Results for sheets that contain tellurium: density of states near the Fermi level and layer spacing

Using the unnamed code at the r2SCAN+rVV10 level, we calculated the density of states near the Fermi level and layer spacing of 8 sheets that contain tellurium. The values are listed below.

```
crystal        form  DOS within 0.2 eV of the Fermi level (states/eV per atom)  layer spacing (Å)
Ti2Te2C    3 layers                                                        0.8              6.616
CrTe2      3 layers                                                        0.5              6.233
MnGeTe3    2 layers                                                        0.4              6.875
ReWTeS3    2 layers                                                        0.4              6.308
Ge2Te3     4 layers                                                        0.3              7.082
SnPbTeSe2  2 layers                                                        0.3             10.146
Zr2TiTe6   2 layers                                                        0.3              6.744
Si2Te      2 layers                                                        0.1             10.174
```

Si2Te has the largest layer spacing in the table, at 10.174 Å, whereas the smallest layer spacing belongs to CrTe2, at 6.233 Å. If the crystals are compared in pairs, the one with the higher density of states near the Fermi level usually has the smaller layer spacing. Ti2Te2C and CrTe2 go against this tendency. The density of states near the Fermi level is higher for Ti2Te2C (0.8 states/eV per atom) than for CrTe2 (0.5 states/eV per atom), whereas the layer spacing of Ti2Te2C, 6.616 Å, is larger than that of CrTe2, 6.233 Å.